Calculated volume per atom and density across crystals that contain selenium

For 15 crystals that contain selenium, the volume per atom and density listed here were calculated with PBE, using VASP 6.6.1. Mean atomic masses are taken from the formula rather than from the calculations.

| crystal | structure | mean atomic mass (u) | volume per atom (Å³) | density (g/cm³) |
|---|---|---|---|---|
| InBiSe4 | I222 | 106.6 | 37.2 | 4.76 |
| Bi6Te8Se | Cm | 156.9 | 36.1 | 7.23 |
| HgCdSe2 | P-4m2 | 117.7 | 30.4 | 6.44 |
| Hf2SnSe6 | P-31m | 105.5 | 30.3 | 5.78 |
| Sb3Se2 | R-3m | 104.6 | 28.6 | 6.08 |
| Sn3Se2 | P4/nmm | 102.8 | 27.2 | 6.27 |
| MgZn2TeSe2 | I-4m2 | 73.4 | 26.6 | 4.58 |
| Ga2SnSe4 | I422 | 82.0 | 26.4 | 5.15 |
| ZrSeBr | P6_3/mmc | 83.4 | 24.4 | 5.67 |
| Sn2AsSe | P4/mmm | 97.8 | 24.2 | 6.72 |
| ZrIn2Se3 | P-4m2 | 93.0 | 23.4 | 6.60 |
| Pt2SnSe3 | P6/mmm | 124.3 | 22.3 | 9.26 |
| Mg2Se | I4/mmm | 42.5 | 22.0 | 3.20 |
| Be4Se3 | P-42m | 39.0 | 20.4 | 3.17 |
| InBSe2 | P-3m1 | 70.9 | 19.6 | 6.02 |

The volume per atom ranges from 19.6 Å³ for InBSe2 to 37.2 Å³ for InBiSe4. A larger volume per atom is, for the most part, accompanied by a higher mean atomic mass. One exception is Sn3Se2: its volume per atom is larger than that of Pt2SnSe3 (27.2 Å³ against 22.3 Å³), yet its mean atomic mass, 102.8 u, is lower than that of Pt2SnSe3, 124.3 u. Similar in volume per atom (22.3 Å³ and 22.0 Å³), the crystals Pt2SnSe3 and Mg2Se nonetheless differ markedly in mean atomic mass, at 124.3 u and 42.5 u.